The table lists density of states near the Fermi level and work function for 18 films that contain nitrogen. All values were calculated with LDA in SIESTA. Before these calculations, the crystal structures had been relaxed with another method, PBE.

| crystal | crystal structure | film | DOS within 0.2 eV of the Fermi level (states/eV per atom) | work function (eV) |
|---|---|---|---|---|
| VBiN2F2(010) | Cmmm | 15.1 Å | 0.60 | 4.98 |
| MgHf2IN3(110) | P4/mmm | 11.2 Å | 0.31 | 4.92 |
| Ta2NbN3(10-10) | P-62c | 9.1 Å | 0.49 | 4.64 |
| Ta2NbCN2(010) | Amm2 | 13.8 Å | 0.41 | 4.49 |
| WMoN2(100) | Imm2 | 8.6 Å | 0.60 | 4.48 |
| Ta3CN2(010) | Amm2 | 4.6 Å | 1.06 | 4.37 |
| TaNbN2(11-20) | P-6m2 | 7.4 Å | 0.55 | 4.10 |
| TaNbCN(010) | Cm | 9.0 Å | 0.57 | 4.04 |
| TaMoN(100) | P4/nmm | 7.7 Å | 0.65 | 3.85 |
| Ti2CN(110) | P4/mmm | 8.6 Å | 0.27 | 3.78 |
| ZrMoN2(11-20) | P-6m2 | 7.5 Å | 0.72 | 3.64 |
| ZrTi2N3(001) | Immm | 18.6 Å | 0.43 | 3.42 |
| ZrHfN2(11-20) | P-6m2 | 9.5 Å | 0.50 | 3.39 |
| TiN(110) | rock salt | 6.0 Å | 0.51 | 3.34 |
| Ti6CN5(001) | Cmmm | 19.2 Å | 0.38 | 3.20 |
| Ti4CN3(110) | P4/mmm | 4.3 Å | 0.47 | 3.20 |
| Hf4CN(010) | Cmmm | 11.4 Å | 0.76 | 3.00 |
| Ti2N(100) | rutile | 12.4 Å | 0.89 | 2.62 |

At the top of the range is VBiN2F2(010), with the largest work function: 4.98 eV. At the bottom is Ti2N(100), with 2.62 eV. No clear link between density of states near the Fermi level and work function appears here. The 6 crystals that contain titanium have a mean work function of 3.26 eV. The others average 4.16 eV.